## Crystals of space group Cmmm: calculated formation energy and mean nearest-neighbour distance

For 11 crystals of space group Cmmm, the formation energy and mean nearest-neighbour distance were computed with MACE-MPA-0. The program used was MACE. The table summarises the results. The column of mean atomic masses requires no calculation of this kind, since it is determined by the formula alone.

| crystal | formation energy (eV/atom) | mean atomic mass (u) | mean nearest-neighbour distance (Å) |
|---|---|---|---|
| TiW3 | -0.035 | 149.85 | 2.742 |
| TaAg | 0.355 | 144.41 | 2.753 |
| RuSnSe4 | -0.088 | 89.28 | 2.533 |
| TaWSi4 | -0.374 | 79.52 | 2.636 |
| Fe3Co4Pt | -0.036 | 74.79 | 2.475 |
| CoCu3 | 0.118 | 62.39 | 2.504 |
| CaGe2 | -0.393 | 61.78 | 2.690 |
| HfTi3N4 | -1.770 | 47.26 | 2.149 |
| NaLiNb2O6 | -2.546 | 31.17 | 2.099 |
| SiGe3O8 | -2.026 | 31.16 | 1.844 |
| ZrTi3O8 | -3.232 | 30.23 | 1.980 |

The mean nearest-neighbour distance ranges from 1.844 Å for SiGe3O8 to 2.753 Å for TaAg. Broadly speaking, the mean atomic mass increases with the mean nearest-neighbour distance in this set, so that a larger mean nearest-neighbour distance generally means a higher mean atomic mass. Not every crystal fits this picture. For CaGe2 the mean nearest-neighbour distance is 2.690 Å, which is larger than the 2.533 Å of RuSnSe4, but for RuSnSe4 the mean atomic mass is 89.28 u, and that of CaGe2, 61.78 u, is lower.